# Point defects in crystals that contain nickel and their calculated defect formation energy and density of states near the Fermi level

Each of the 10 point defects in crystals that contain nickel in the table was calculated with PBE in Quantum ESPRESSO 7.5, and the rows give the resulting defect formation energy and density of states near the Fermi level.

| crystal | crystal structure | defect | defect formation energy (eV) | DOS within 0.4 eV of the Fermi level (states/eV per atom) |
|---|---|---|---|---|
| ZrNi2 | cubic Laves | Ni-on-Zr antisite, cell of 24 atoms | -1.6 | 0.93 |
| CoNiB2 | Amm2 | Co vacancy, cell of 23 atoms | 1.7 | 0.45 |
| Fe2Ni | I4/mmm | N interstitial, cell of 28 atoms | -0.1 | 0.81 |
| CoNi3Si8 | Pm-3m | Ni vacancy, cell of 23 atoms | 2.5 | 0.28 |
| Ni | R-3m | Ni vacancy, +1.6% biaxial strain in the (111) plane, cell of 26 atoms | 1.6 | 1.57 |
| Zr2Ni | I4/mcm | Zr-on-Ni antisite, cell of 24 atoms | 2.7 | 1.21 |
| Al3NiCuIr | P4mm | O interstitial, cell of 25 atoms | -0.4 | 0.28 |
| NiRuGe4 | R-3m | Ru-on-Ni antisite, cell of 24 atoms | 0.5 | 0.52 |
| Mg2Ni3P | R-3m | P-on-Mg antisite, cell of 24 atoms | 0.9 | 0.51 |
| NiPtIr2Si4 | Pm | Si vacancy (site 3 of 4), cell of 31 atoms | 2.8 | 0.30 |

In these data the defect formation energy does not follow the density of states near the Fermi level in any evident way. All defects considered here are neutral. Their energies refer to atoms exchanged with the pure elements.